Poisson's ratio, longitudinal speed of sound, density and minimum optical phonon frequency calculated for crystals that contain nickel

The following table reports calculated Poisson's ratio, longitudinal speed of sound, density and minimum optical phonon frequency for 6 crystals that contain nickel, obtained with MACE-MPA-0 in MACE.

\begin{tabular}{lrrrrr}
\hline
crystal & structure & Poisson's ratio & longitudinal speed of sound (km/s) & density (g/cm³) & min. optical phonon at Γ (cm⁻¹) \\
\hline
Ni3RuSi2Ge2 & Pm & 0.30 & 5.7 & 7.4 & 110 \\
Fe4CoNi4Pt & Pm & 0.31 & 5.4 & 9.9 & 62 \\
MnNi6Pt & Pmm2 & 0.32 & 5.3 & 10.6 & 105 \\
MnNi6Pd5 & P4/mmm & 0.32 & 5.1 & 9.9 & 50 \\
TiFe3NiPt & Amm2 & 0.34 & 5.0 & 10.0 & 119 \\
In2NiCu2Au & P3m1 & 0.40 & 3.6 & 10.7 & 57 \\
\hline
\end{tabular}

For the majority of entries, a crystal whose density is higher than that of another also has a higher Poisson's ratio. For MnNi6Pt and TiFe3NiPt the trend is reversed: MnNi6Pt has the higher density of the two (10.6 g/cm³ against 10.0 g/cm³), while its Poisson's ratio is lower (0.32 against 0.34). The density ranges from 7.4 g/cm³ for Ni3RuSi2Ge2 to 10.7 g/cm³ for In2NiCu2Au. The density of MnNi6Pt (10.6 g/cm³) is close to that of In2NiCu2Au (10.7 g/cm³), while the Poisson's ratio of MnNi6Pt (0.32) departs clearly from that of In2NiCu2Au (0.40).